## Films with (110) faces that contain copper compared by band gap and surface energy

For 7 films with (110) faces that contain copper, the band gap and surface energy were calculated with LDA using SIESTA, and the results are collected below.

```
crystal,crystal structure,film,band gap (eV),surface energy (J/m²)
CuBr(110),zinc blende,4.0 Å,1.980,0.31
Cu2AuSn3(110),C2/m,8.2 Å,0.000,1.16
InCuTe2(110),I-42d,4.4 Å,0.979,0.46
GaCuSe2(110),I-42d,7.9 Å,1.257,0.59
NiCu(110),P4/mmm,3.4 Å,0.000,2.89
Cu(110),fcc,13.9 Å,0.000,2.48
InCuSe2(110),I-42d,6.1 Å,0.723,0.53
```

The surface energy mostly falls as the band gap rises. GaCuSe2(110) does not fit this tendency. Its band gap is larger than that of InCuTe2(110) (1.257 eV against 0.979 eV), yet its surface energy is higher (0.59 J/m² against 0.46 J/m²). The highest surface energy belongs to NiCu(110), and the lowest to CuBr(110).